Films that contain cobalt: calculated density of states near the Fermi level and work function

What follows is a table of 14 films that contain cobalt with their density of states near the Fermi level and work function, each value calculated with PBEsol in VASP 6.6.1.

| crystal | crystal structure | film | DOS within 0.2 eV of the Fermi level (states/eV per atom) | work function (eV) |
|---|---|---|---|---|
| CoPt3(111) | – | 11 Å, Co at the surface | 1.47 | 5.504 |
| CoPd(11-20) | WC type | 5.3 Å | 1.39 | 4.650 |
| Co2Sb(100) | P4/nmm | 5.6 Å | 1.26 | 4.588 |
| VCo2MoSi2(100) | Pmn2_1 | 3.5 Å | 1.21 | 4.730 |
| Fe5CoNi2(010) | Cmm2 | 3.8 Å | 1.18 | 4.875 |
| Co2Ir(0001) | – | 12 Å, Ir at the surface | 1.05 | 5.502 |
| VCo2NiSi2(010) | P2_1/m | 5.3 Å | 1.01 | 4.877 |
| HfCoIrSi2(110) | Cmme | 4.8 Å | 0.95 | 4.741 |
| CoCu(001) | P2/m | 12.1 Å | 0.92 | 5.029 |
| CoNi3B2(110) | Fmm2 | 7.2 Å | 0.89 | 4.953 |
| CoCu2Au3Sn6(10-10) | P-3m1 | 3.6 Å | 0.67 | 4.475 |
| Co2Pd4Si3(010) | Amm2 | 15.5 Å | 0.65 | 4.867 |
| TiAlCo2(110) | P4/mmm | 6.2 Å | 0.58 | 4.678 |
| Fe2CoNi3B6(010) | – | 9 Å, Co at the surface | 0.49 | 5.213 |

In this set of crystals, knowing the density of states near the Fermi level tells you little about the work function.